**Computed density and mean nearest-neighbour distance for crystals of space group I4_1/a**

For 12 crystals of space group I4_1/a, the density and mean nearest-neighbour distance were calculated with PET-OMat-S using UPET 0.3.1, and the results are given in the table. Unlike the other quantities, the mean atomic mass was not calculated but derived from the formula.

| crystal | density (g/cm³) | mean nearest-neighbour distance (Å) | mean atomic mass (u) |
|---|---|---|---|
| WAsO4 | 8.084 | 2.06 | 53.8 |
| WBiO4 | 9.091 | 1.99 | 76.1 |
| WSbO4 | 7.794 | 1.99 | 61.6 |
| MgZnF4 | 3.952 | 1.98 | 27.6 |
| SrWO4 | 6.055 | 1.96 | 55.9 |
| BaMoO4 | 4.723 | 1.95 | 49.5 |
| ZnNi2O4 | 5.731 | 1.93 | 35.3 |
| SrMoO4 | 4.522 | 1.92 | 41.3 |
| GeSnO4 | 6.534 | 1.85 | 42.6 |
| ScVO4 | 4.084 | 1.84 | 26.6 |
| HfV2H4 | 8.236 | 1.83 | 40.6 |
| ZrSiO4 | 5.037 | 1.75 | 30.6 |

Crystals with a larger mean nearest-neighbour distance tend to have a higher mean atomic mass as well. One deviation is seen for MgZnF4 compared with GeSnO4: the mean nearest-neighbour distance is larger for MgZnF4 (1.98 Å) than for GeSnO4 (1.85 Å), whereas the mean atomic mass of MgZnF4 (27.6 u) is lower than that of GeSnO4 (42.6 u). The crystals WBiO4 and MgZnF4 have nearly the same mean nearest-neighbour distance (1.99 Å and 1.98 Å) but clearly different mean atomic masses (76.1 u and 27.6 u).